The table lists basal-plane product of resistivity and mean free path, Drude plasma energy, Fermi velocity and density of states near the Fermi level for 13 crystals that contain niobium, all calculated with r2SCAN in the unnamed plane-wave code.

```
crystal           basal-plane product of resistivity and mean free path (×10⁻¹⁶ Ω m²)  Drude plasma energy (eV)  mean Fermi velocity (×10⁵ m/s)  DOS within 0.2 eV of the Fermi level (states/eV per atom)
NbV3 (P4/mmm)                                                                   4.044                     7.423                            3.52                                                      1.725
NbAu3 (P4/mmm)                                                                  7.791                     6.271                            6.28                                                      0.540
NbS (WC type)                                                                   9.557                     6.125                            5.71                                                      0.606
ZrNbC2 (R-3m)                                                                  11.310                     5.705                            6.58                                                      0.308
NbRh (NiAs type)                                                                9.040                     5.514                            4.47                                                      0.752
NbC (WC type)                                                                   6.585                     5.392                            3.73                                                      0.784
NbVCN (R3m)                                                                     7.892                     5.109                            4.66                                                      0.415
TiNbAl2 (I4/mmm)                                                               11.731                     4.737                            4.30                                                      0.598
TiNbRu2 (P4/mmm)                                                                9.720                     4.695                            3.70                                                      0.690
NbPd3 (I4/mmm)                                                                 11.584                     4.511                            4.76                                                      0.452
NbVB (P3m1)                                                                     8.114                     4.489                            3.54                                                      0.693
NbAu2 (I4/mmm)                                                                 13.156                     4.058                            3.88                                                      0.640
NbGaN2 (P3m1)                                                                  17.031                     3.649                            3.80                                                      0.398
```

Set side by side, Fermi velocity and density of states near the Fermi level mostly run against each other, a higher Fermi velocity going with a lower density of states near the Fermi level. Compared with NbGaN2, NbS has a higher Fermi velocity, 5.71 ×10⁵ m/s against 3.80 ×10⁵ m/s, and nevertheless a higher density of states near the Fermi level, 0.606 states/eV per atom against 0.398 states/eV per atom. Looking down the Fermi velocity column, the values run from 3.52 ×10⁵ m/s for NbV3 to 6.58 ×10⁵ m/s for ZrNbC2. Although NbV3 and NbVB hardly differ in Fermi velocity (3.52 ×10⁵ m/s versus 3.54 ×10⁵ m/s), their density of states near the Fermi level values, 1.725 states/eV per atom and 0.693 states/eV per atom, are clearly different.